# Table of minimum direct gaps for crystals that contain silicon

Using VASP, the minimum direct gaps of the 11 crystals that contain silicon collected in this table were computed with PBE0. Before these calculations, the structures had been relaxed with PBEsol. No calculation is involved in the mean atomic mass, which follows from the composition given by the formula.

| crystal | mean atomic mass (u) | minimum direct gap (eV) |
|---|---|---|
| SiSn3O8 (Cmmm) | 42.7 | 3.777 |
| ZrHfSi2O8 (I-4m2) | 37.8 | 7.809 |
| HfSi2GeO8 (I-4m2) | 36.3 | 4.004 |
| SnSiO4 (F-43m) | 35.1 | 5.632 |
| SiGe3O8 (Cmmm) | 31.2 | 4.996 |
| ZrSiO4 (P-4m2) | 30.6 | 4.699 |
| Mg2Si (antifluorite) | 25.6 | 3.210 |
| TiSiC2 (R3m) | 25.0 | 2.949 |
| SiO2 (fluorite) | 20.0 | 4.331 |
| SiO2 (P4_12_12) | 20.0 | 8.118 |
| Si3C5 (P-43m) | 18.0 | 3.014 |

Among these crystals, SiO2 (P4_12_12) has the largest minimum direct gap, 8.118 eV, and TiSiC2 the smallest minimum direct gap, 2.949 eV. Here the minimum direct gap and the mean atomic mass appear to be largely unrelated. A mean minimum direct gap of 5.421 eV is found for the 8 entries that contain oxygen, while the remaining entries give 3.058 eV.